Single layers and their calculated ionisation energy and band gap

The following table summarises the ionisation energy and band gap obtained so far for 14 single layers. Every value comes from a calculation with HSE06+D3(BJ), run in VASP. We took the crystal structures as relaxed earlier with PBEsol.

```
crystal,ionisation energy (eV),band gap (eV)
Sb2Se3,5.744,1.03
PbBi2Se4,6.203,1.31
BiPN2F2,6.037,3.71
Bi3SbTe6,5.520,1.30
Bi2Se3,6.374,1.49
BiAsN2F2,6.692,3.50
Al4Te2SeS,6.089,2.47
BiSb5Se9,5.753,1.02
CdBi2Se4,6.133,1.41
Bi5SbSe9,6.140,1.33
Al2SeS,6.628,2.83
SrBi2Se4,6.587,1.84
BiSbN2F2,7.125,2.88
Bi2Sb4Se9,5.811,1.07
```

Among these crystals, BiPN2F2 has the largest band gap, at 3.71 eV, while BiSb5Se9 has the smallest, at 1.02 eV. On the whole, crystals with a larger band gap also tend to have a higher ionisation energy, although the trend is not without exceptions.

This tendency does not hold everywhere. BiPN2F2 has a larger band gap than Bi2Se3 (3.71 eV against 1.49 eV), yet its ionisation energy of 6.037 eV is lower than the 6.374 eV of Bi2Se3. On average, the band gap is 3.36 eV among the 3 crystals that contain fluorine, compared with 1.55 eV among the rest of the table.